## Calculated defect formation energy and gap between filled and empty levels for point defects in crystals that contain magnesium

Using Quantum ESPRESSO at the PBE level, we calculated the defect formation energy and gap between filled and empty levels of 7 point defects in crystals that contain magnesium. The values are listed below.

| crystal | crystal structure | defect | defect formation energy (eV) | gap between filled and empty levels (eV) |
|---|---|---|---|---|
| Mg4ZnS5 | C2/m | Mg vacancy (site 1 of 2), cell of 29 atoms | 4.99 | 0.000 |
| MgZnCdO3 | P3m1 | Cd-on-Mg antisite, cell of 24 atoms | 3.88 | 0.295 |
| Mg2Hg3Te4S | Cm | S-on-Te antisite (site 2 of 4), cell of 30 atoms | -0.14 | 0.168 |
| MgZn5O6 | Cm | Mg-on-Zn antisite (site 5 of 5), cell of 24 atoms | -2.44 | 1.293 |
| MgZnO2 | P3m1 | O vacancy (next to 1 Mg and 3 Zn), cell of 35 atoms | 4.16 | 2.001 |
| MgZnSn2O6 | R3 | Zn vacancy, cell of 39 atoms | 6.02 | 0.000 |
| MgO | wurtzite | O vacancy, +2.25% biaxial strain in the (0001) plane, cell of 35 atoms | 6.08 | 2.050 |

The defect formation energy and the gap between filled and empty levels do not appear to be related in any clear way for these crystals. The O vacancy in MgO has the highest defect formation energy in the table, at 6.08 eV, whereas the lowest defect formation energy belongs to the Mg-on-Zn antisite in MgZn5O6, at -2.44 eV. With a defect formation energy of 6.02 eV, the Zn vacancy in MgZnSn2O6 is very close to the O vacancy in MgO (6.08 eV), but the gap between filled and empty levels differs markedly between the two (0.000 eV against 2.050 eV).

Each defect is neutral, and its energy is calculated with the pure elements as the source or sink of atoms.